## Defect formation energy and gap between filled and empty levels of point defects in crystals that contain cadmium

The following table contains defect formation energy and gap between filled and empty levels for 17 point defects in crystals that contain cadmium. The values were calculated with GPAW at the r2SCAN level.

| crystal | crystal structure | defect | defect formation energy (eV) | gap between filled and empty levels (eV) |
|---|---|---|---|---|
| Cd2SnS3 | P-3m1 | Cd-on-Sn antisite, cell of 24 atoms | -0.69 | 0.000 |
| Cd4TeSeS2 | Pm | Se-on-Te antisite, cell of 32 atoms | -0.54 | 0.822 |
| CdHgSeS | P3m1 | Li interstitial, cell of 37 atoms | -0.85 | 0.000 |
| MgZnCd2S4 | Pm | Cd-on-Zn antisite, cell of 32 atoms | 0.21 | 2.201 |
| MgCd2S3 | P3m1 | Cd vacancy (site 1 of 2), cell of 23 atoms | 4.63 | 0.000 |
| CsCdCl3 | cubic perovskite | Cd vacancy, cell of 39 atoms | 5.52 | 0.000 |
| CdSe | zinc blende | Cd interstitial, cell of 33 atoms | 3.89 | 0.661 |
| Zn5CdSe3S3 | P3m1 | S-on-Se antisite (next to 3 Cd and 1 Zn), cell of 36 atoms | -0.36 | 1.573 |
| ZnCd3S4 | P-43m | Cd interstitial, cell of 33 atoms | 2.72 | 1.129 |
| Cd5Se4S | Imm2 | Li interstitial, cell of 31 atoms | -0.31 | 0.000 |
| Cd2TeSe | R3m | Cd vacancy (next to 3 Se and 1 Te), cell of 27 atoms | 3.26 | 0.000 |
| Cd3HgSeS3 | P3m1 | Se interstitial, cell of 33 atoms | 1.47 | 0.575 |
| Mg3CdF8 | P2/m | F vacancy (site 4 of 4), cell of 23 atoms | 7.05 | 0.000 |
| CdCu2GeSe4 | I-42m | Se vacancy, cell of 31 atoms | 2.02 | 0.355 |
| Cd2WMoO8 | P2 | O vacancy (site 4 of 4), cell of 23 atoms | 4.83 | 1.154 |
| Cd5Te2SeS2 | R3m | Se-on-S antisite (site 1 of 2), cell of 30 atoms | 0.01 | 0.464 |
| In2CdSe4 | I-4 | In-on-Cd antisite, cell of 35 atoms | 0.94 | 0.000 |

Among the crystals listed, the F vacancy in Mg3CdF8 has the highest defect formation energy, at 7.05 eV, and the Li interstitial in CdHgSeS the lowest, at -0.85 eV. No clear relation between the defect formation energy and the gap between filled and empty levels is apparent in this table. The 10 crystals that contain sulfur have a mean defect formation energy of 0.63 eV, the others one of 3.93 eV.

For the defect energies, neutral defects and exchange of atoms with the pure elements are assumed.